The following table holds mean nearest-neighbour distance and surface energy of 11 films that contain aluminium, as computed with PET-OMAD-S in UPET.

<table>
<tr><th>crystal</th><th>crystal structure</th><th>film</th><th>mean nearest-neighbour distance (Å)</th><th>surface energy (J/m²)</th></tr>
<tr><td>Sc3AlN4(010)</td><td>C2/m</td><td>6.2 Å</td><td>1.9825</td><td>2.6</td></tr>
<tr><td>TiAlRu2(110)</td><td>P4/mmm</td><td>8.5 Å</td><td>2.5586</td><td>2.6</td></tr>
<tr><td>TiAlCu2(110)</td><td>P4mm</td><td>6.2 Å</td><td>2.4840</td><td>1.7</td></tr>
<tr><td>MgAlGaO4(11-20)</td><td>R3m</td><td>7.9 Å</td><td>1.8952</td><td>1.0</td></tr>
<tr><td>AlIn4As3P2(100)</td><td>C2</td><td>4.7 Å</td><td>2.5219</td><td>0.9</td></tr>
<tr><td>BaAl4(100)</td><td>I4/mmm</td><td>9.0 Å</td><td>2.8277</td><td>0.8</td></tr>
<tr><td>Al2Ga3P5(11-20)</td><td>R3m</td><td>3.9 Å</td><td>2.2869</td><td>0.8</td></tr>
<tr><td>Al4SbAsP2(010)</td><td>Cm</td><td>8.1 Å</td><td>2.3926</td><td>0.7</td></tr>
<tr><td>GaAlAs2(100)</td><td>P-4m2</td><td>10.2 Å</td><td>2.4399</td><td>0.7</td></tr>
<tr><td>AlGa3InAs5(010)</td><td>Cm</td><td>8.3 Å</td><td>2.4603</td><td>0.6</td></tr>
<tr><td>InAlSb2(11-20)</td><td>R3m</td><td>9.1 Å</td><td>2.6986</td><td>0.5</td></tr>
</table>

For the mean nearest-neighbour distance, BaAl4(100) leads the table with 2.8277 Å, and MgAlGaO4(11-20) comes last with 1.8952 Å. In this table the surface energy and the mean nearest-neighbour distance show no clear relation.